# Formation energy, mean nearest-neighbour distance, density and bulk modulus for a set of crystals that contain gallium

This table summarizes formation energy, mean nearest-neighbour distance, density and bulk modulus of 12 crystals that contain gallium, as computed at the SevenNet-l3i5+D3(BJ) level with SevenNet.

| crystal | formation energy (eV/atom) | mean nearest-neighbour distance (Å) | density (g/cm³) | bulk modulus (GPa) |
|---|---|---|---|---|
| Ga3InTe4 (P3m1) | −0.291 | 2.624 | 5.6 | 28 |
| Ga3InSe4 (P3m1) | −0.524 | 2.510 | 5.2 | 31 |
| Ga3InS4 (P3m1) | −0.671 | 2.390 | 4.1 | 33 |
| AlGa2InSbAs3 (Cm) | −0.216 | 2.513 | 5.0 | 58 |
| GaCuTeSe (I2_12_12_1) | −0.312 | 2.462 | 5.8 | 63 |
| Ga2CS (R3m) | −0.141 | 2.055 | 4.8 | 107 |
| Ga3In2N5 (R3m) | −0.303 | 2.004 | 6.4 | 154 |
| ScGaIn2O6 (P-6m2) | −2.173 | 2.046 | 5.9 | 158 |
| AlGaCu2O4 (P2/m) | −1.722 | 1.884 | 5.7 | 164 |
| AlGaCu2O4 (P-3m1) | −1.720 | 1.886 | 5.7 | 170 |
| Al2GaInO6 (R3) | −2.398 | 1.914 | 5.7 | 200 |
| AlGaO3 (R32) | −2.500 | 1.900 | 5.2 | 221 |

Crystals with a larger mean nearest-neighbour distance tend to have a lower bulk modulus. This does not hold for Al2GaInO6 and AlGaCu2O4 (P2/m): Al2GaInO6 has the larger mean nearest-neighbour distance (1.914 Å against 1.884 Å), but its bulk modulus is higher (200 GPa against 164 GPa). Down the group in the series Ga3InS4 33 GPa, Ga3InSe4 31 GPa, Ga3InTe4 28 GPa, bulk modulus falls at each step.